### Computed surface energy and mean nearest-neighbour distance for films that contain germanium

Below, 15 films that contain germanium with their surface energy and mean nearest-neighbour distance, each value calculated at the SevenNet-l3i5 level in SevenNet 0.13.0.

| crystal | crystal structure | film | surface energy (J/m²) | mean nearest-neighbour distance (Å) |
|---|---|---|---|---|
| TiNbSi3Ge(100) | C2 | 8.4 Å | 1.70 | 2.594 |
| Ti2Ni2SiGe(100) | Pmn2_1 | 3.7 Å | 1.70 | 2.369 |
| Co2SiGe(001) | P2_1 | 13.7 Å | 1.59 | 2.303 |
| Ni2Ge(010) | Pnma | 5.7 Å | 1.41 | 2.381 |
| Si3GeC2(100) | I-4m2 | 8.2 Å | 1.30 | 1.959 |
| Pt2SiGe(010) | P2_1/m | 5.5 Å | 1.11 | 2.450 |
| FeGe(10-10) | P6/mmm | 7.1 Å | 1.05 | 2.430 |
| Ir2SiGe(100) | P2_1 | 9.7 Å | 1.00 | 2.402 |
| Pd2SiGe(100) | Pmn2_1 | 7.0 Å | 0.94 | 2.446 |
| GeSnO4(010) | Cmmm | 13.1 Å | 0.93 | 1.957 |
| HfGeTe(100) | P4/nmm | 3.8 Å | 0.62 | 2.777 |
| Ge7C(010) | Cm | 5.7 Å | 0.59 | 2.238 |
| Li2GeO3(100) | Cmc2_1 | 14.4 Å | 0.56 | 1.818 |
| Mg5Ge(10-10) | R32 | 4.7 Å | 0.54 | 2.926 |
| GeSnSe2(11-20) | R3m | 4.1 Å | 0.13 | 2.646 |

The mean nearest-neighbour distance of Mg5Ge(10-10) is the largest in the set (2.926 Å), and that of Li2GeO3(100) is the smallest (1.818 Å). In this set, surface energy does not follow mean nearest-neighbour distance in any clear way. Ti2Ni2SiGe(100) and Ir2SiGe(100) have nearly the same mean nearest-neighbour distance (2.369 Å and 2.402 Å) but clearly different surface energy (1.70 J/m² and 1.00 J/m²).